# Crystals that contain nickel compared by formation energy, density of states near the Fermi level, mean nearest-neighbour distance and density

The table collects calculated formation energy, density of states near the Fermi level, mean nearest-neighbour distance and density for 11 crystals that contain nickel. The method was r2SCAN, and the program GPAW.

| crystal | structure | formation energy (eV/atom) | DOS within 0.2 eV of the Fermi level (states/eV per atom) | mean nearest-neighbour distance (Å) | density (g/cm³) |
|---|---|---|---|---|---|
| Ni4PtGe | P-6m2 | −0.0486 | 1.185 | 2.401 | 11.5 |
| CoNiPt2 | P3m1 | −0.0191 | 0.977 | 2.525 | 15.7 |
| In2Ni3Au | P6/mmm | −0.0434 | 0.777 | 2.595 | 10.0 |
| SrNi2BiP | I4mm | −0.5568 | 0.776 | 2.501 | 7.3 |
| NiAs | zinc blende | 0.0354 | 0.774 | 2.270 | 6.2 |
| TaNi3 | Pmmn | −0.3302 | 0.594 | 2.507 | 12.3 |
| Ti3NiSi4 | Pm | −0.5419 | 0.539 | 2.422 | 4.6 |
| Mn2CoNi | P4/mmm | −0.2460 | 0.536 | 2.491 | 7.8 |
| Ni3Au3Sn2 | Pm | 0.0229 | 0.482 | 2.633 | 13.1 |
| YNiC2 | Amm2 | −0.4988 | 0.277 | 1.825 | 5.9 |
| Ni2PdPtGe4 | Pm | −0.3596 | 0.275 | 2.415 | 9.9 |

- Looking down the column for density, we find the highest value for CoNiPt2 (15.7 g/cm³) and the lowest for Ti3NiSi4 (4.6 g/cm³).
- By and large, density and mean nearest-neighbour distance rise together in this table, with a higher density usually meaning a larger mean nearest-neighbour distance.
- The tendency has exceptions. One is Ni4PtGe, which has a higher density than SrNi2BiP (11.5 g/cm³ against 7.3 g/cm³) but a mean nearest-neighbour distance of 2.401 Å, smaller than the 2.501 Å of SrNi2BiP.
- If we separate the 3 crystals that contain platinum from the rest, we find a mean density of 12.4 g/cm³ for them and of 8.4 g/cm³ for the others.